### Table of lattice parameter a and minimum optical phonon frequency for crystals of space group P-4m2 that contain fluorine

This report covers 6 crystals of space group P-4m2 that contain fluorine. For each of them I calculated the lattice parameter a and minimum optical phonon frequency with SevenNet-0 in SevenNet 0.13.0, and the table gives the values.

```
crystal,a (Å),min. optical phonon at Γ (cm⁻¹)
Cu2PF,2.815,40.9
Cu2NF,2.950,-56.3
ScTaN2F2,3.573,-65.5
TaInN2F2,3.617,-69.2
LuTaN2F2,3.626,-101.6
YTaN2F2,3.649,-107.3
```

Of the crystals in the table, YTaN2F2 has the largest lattice parameter a (3.649 Å) and Cu2PF the smallest lattice parameter a (2.815 Å). Ordering the table by lattice parameter a gives the sequence by minimum optical phonon frequency turned around, without a single exception. A note on the phonon table: I give imaginary frequencies as negative values. Wherever one appears, the structure is not stable in the form shown.